**Band gaps of crystals that contain oxygen: calculated values**

Calculations with OFR2 in VASP gave the band gaps shown below for 10 crystals that contain oxygen. Structures: relaxed in advance with PBEsol, not with the method used for these values. The mean atomic mass is not a calculated result. It follows from the chemical formula.

| crystal | band gap (eV) | mean atomic mass (u) |
|---|---|---|
| Gd2SbO2 (I4/mmm) | 0.000 | 93.65 |
| Y2Au2S3O (Pm) | 1.776 | 85.49 |
| YAuSO (R3m) | 1.551 | 83.48 |
| Y2Au2SO3 (Pm) | 2.101 | 81.48 |
| YAuO2 (R-3m) | 2.730 | 79.47 |
| LaLuO3 (Pnma) | 4.208 | 72.38 |
| LaLu2YO6 (Pmn2_1) | 4.450 | 67.38 |
| LuYO3 (Pnma) | 4.381 | 62.37 |
| BaNiO3 (P6_3mc) | 1.323 | 48.80 |
| SrEuTi2O6 (I-42m) | 0.000 | 43.13 |

The data give no clear link between the band gap and the mean atomic mass. The 3 crystals that contain lutetium have a mean band gap of 4.346 eV. The others average 1.354 eV.